The data cover 15 films with (110) faces. For each one the table gives the ionisation energy, electron affinity, surface energy and minimum direct gap. We calculated them with PBEsol, using the unnamed plane-wave code.

| crystal | crystal structure | film | ionisation energy (eV) | electron affinity (eV) | surface energy (J/m²) | minimum direct gap (eV) |
|---|---|---|---|---|---|---|
| ZnO(110) | P4_2/mnm | 17.6 Å | 5.969 | 5.086 | 1.017 | 0.88 |
| CdS(110) | zinc blende | 18.5 Å | 5.980 | 4.665 | 0.433 | 1.32 |
| CdF2(110) | fluorite | 15.2 Å | 7.369 | 4.579 | 0.582 | 3.02 |
| ThCl4(110) | I4_1/amd | 17.9 Å | 8.155 | 4.479 | 0.287 | 3.71 |
| TiO2(110) | Pbcn | 3.5 Å | 7.667 | 4.462 | 0.702 | 3.29 |
| GaP(110) | zinc blende | 21.1 Å | 5.295 | 4.340 | 0.893 | 1.58 |
| SiO2(110) | rutile | 5.9 Å | 8.140 | 3.985 | 1.048 | 4.16 |
| In2GeTe(110) | I-42d | 9.0 Å | 4.620 | 3.877 | 0.433 | 0.81 |
| MoSnO4(110) | I4_1md | 4.7 Å | 6.688 | 3.865 | 0.231 | 2.92 |
| MgF2(110) | rutile | 13.1 Å | 8.931 | 2.982 | 0.654 | 5.98 |
| Sr2SnO4(110) | Cmce | 7.8 Å | 5.026 | 2.611 | 1.098 | 2.53 |
| PaYO4(110) | I4_1/amd | 3.8 Å | 5.391 | 2.343 | 1.136 | 3.14 |
| Na2PS3(110) | C2/m | 16.7 Å | 4.972 | 2.222 | 0.179 | 3.03 |
| HfO2(110) | Pca2_1 | 3.6 Å | 6.390 | 2.205 | 1.237 | 4.22 |
| Li4HN(110) | I4_1/a | 6.8 Å | 3.403 | 1.583 | 0.853 | 1.88 |

As a rule of thumb, a larger minimum direct gap comes with a higher ionisation energy in this table. Some crystals do not follow it. Compare Na2PS3(110) and CdS(110). Na2PS3(110) has the larger minimum direct gap, 3.03 eV against 1.32 eV. But its ionisation energy is lower, 4.972 eV against 5.980 eV.

A similar minimum direct gap does not mean a similar ionisation energy. CdF2(110) and Na2PS3(110) have 3.02 eV and 3.03 eV, but 7.369 eV and 4.972 eV. Among these crystals, the minimum direct gap of MgF2(110) is largest, at 5.98 eV. The minimum direct gap of In2GeTe(110) is smallest, at 0.81 eV.